Here we have 7 crystals that contain indium, and for each one the table lists the minimum direct gap, effective electron mass, mean nearest-neighbour distance and effective hole mass, all calculated with PBEsol in VASP.

| crystal | structure | minimum direct gap (eV) | electron mass (mₑ) | mean nearest-neighbour distance (Å) | hole mass (mₑ) |
|---|---|---|---|---|---|
| ScInBN3 | Cm | 1.805 | 0.364 | 1.770 | 1.09 |
| Ga4InN5 | Immm | 0.756 | 0.257 | 2.099 | 0.60 |
| Al2GaInN4 | P-6m2 | 1.701 | 0.172 | 1.994 | 0.59 |
| ScInN2 | Pm | 1.543 | 0.361 | 2.252 | 0.57 |
| Zn2InAgS4 | I-42m | 0.986 | 0.127 | 2.372 | 0.31 |
| GaIn2P3 | I-4m2 | 0.764 | 0.067 | 2.460 | 0.14 |
| AlGaInAs3 | Cm | 0.516 | 0.039 | 2.479 | 0.09 |

On the whole, mean nearest-neighbour distance and effective hole mass pull in opposite directions, in the sense that crystals whose mean nearest-neighbour distance is larger mostly have a smaller effective hole mass. One exception is Ga4InN5 against Al2GaInN4: Ga4InN5 has the larger mean nearest-neighbour distance (2.099 Å against 1.994 Å), yet its effective hole mass is larger, 0.60 mₑ against 0.59 mₑ. Nothing in the table has a mean nearest-neighbour distance above that of AlGaInAs3, 2.479 Å, or below that of ScInBN3, 1.770 Å.